The table lists the ionisation energy and band gap of 7 films with (0001) faces, calculated with r2SCAN in the unnamed code.

| crystal | crystal structure | film | ionisation energy (eV) | band gap (eV) |
|---|---|---|---|---|
| GeO2(0001) | P3_221 | 15.2 Å | 8.73 | 4.282 |
| GaInO3(0001) | R-3 | 14.3 Å | 6.24 | 2.352 |
| Si3N4(0001) | P6_3/m | 7.3 Å | 5.94 | 2.394 |
| MgGeO3(0001) | R-3 | 4.6 Å | 5.14 | 3.939 |
| InMo3Te3(0001) | P6_3/m | 9.2 Å | 4.64 | 0.196 |
| MgTiO3(0001) | R-3 | 14.0 Å | 4.51 | 2.885 |
| C(0001) | P6_3/mmc | 10.4 Å, H-capped | 3.25 | 2.842 |

Across the table, the ionisation energy and the band gap vary without a clear connection.